### Calculated band gap and width of the top valence band of crystals that contain sodium

Using the unnamed code, r2SCAN calculations were carried out for 8 crystals that contain sodium. The table holds their calculated band gap and width of the top valence band. The mean atomic masses were derived from the formulas alone.

```json
[
  {"crystal": "NaNbO3", "structure": "cubic perovskite", "band gap (eV)": 2.1, "top valence band width (eV)": 1.1, "mean atomic mass (u)": 33},
  {"crystal": "NaI", "structure": "rock salt", "band gap (eV)": 4.5, "top valence band width (eV)": 0.9, "mean atomic mass (u)": 75},
  {"crystal": "Na2PdH4", "structure": "I4/mmm", "band gap (eV)": 2.5, "top valence band width (eV)": 0.7, "mean atomic mass (u)": 22},
  {"crystal": "NaMgF3", "structure": "cubic perovskite", "band gap (eV)": 7.1, "top valence band width (eV)": 0.6, "mean atomic mass (u)": 21},
  {"crystal": "NaF", "structure": "rock salt", "band gap (eV)": 7.3, "top valence band width (eV)": 0.6, "mean atomic mass (u)": 21},
  {"crystal": "NaI", "structure": "zinc blende", "band gap (eV)": 4.4, "top valence band width (eV)": 0.5, "mean atomic mass (u)": 75},
  {"crystal": "NaCl", "structure": "zinc blende", "band gap (eV)": 5.5, "top valence band width (eV)": 0.3, "mean atomic mass (u)": 29},
  {"crystal": "NaHF2", "structure": "R-3m", "band gap (eV)": 7.8, "top valence band width (eV)": 0.3, "mean atomic mass (u)": 15}
]
```

Where the band gap was larger, the width of the top valence band was usually smaller. Against this, NaF had a larger band gap than NaCl (7.3 eV and 5.5 eV), while its width of the top valence band was larger (0.6 eV and 0.3 eV).